**Computed electron–phonon coupling constant and bulk modulus of selected crystals of space group Cmmm**

This table lists the electron–phonon coupling constant and bulk modulus of 9 crystals of space group Cmmm, calculated with PBEsol in the unnamed plane-wave code.

| crystal | electron–phonon coupling λ | bulk modulus (GPa) |
|---|---|---|
| In3CoNi2 | 0.186 | 122.8 |
| ZrHf2N | 0.247 | 144.9 |
| TaAl6W | 0.668 | 146.0 |
| Al4Ni3Pt | 0.370 | 180.5 |
| V5Sn | 0.654 | 181.9 |
| NbMoSi4 | 0.218 | 199.9 |
| NbWSi4 | 0.211 | 207.4 |
| WMoSi4 | 0.090 | 226.3 |
| Hf4C3O | 0.362 | 244.2 |

The values of the bulk modulus and of the electron–phonon coupling constant appear unrelated across these crystals. Although their bulk modulus is almost equal, 144.9 GPa for ZrHf2N and 146.0 GPa for TaAl6W, the electron–phonon coupling constant differs markedly: 0.247 against 0.668. The 3 crystals that contain silicon have a mean electron–phonon coupling constant of 0.173, compared with 0.414 for the others. Values of the electron–phonon coupling constant lie between 0.090, for WMoSi4, and 0.668, for TaAl6W.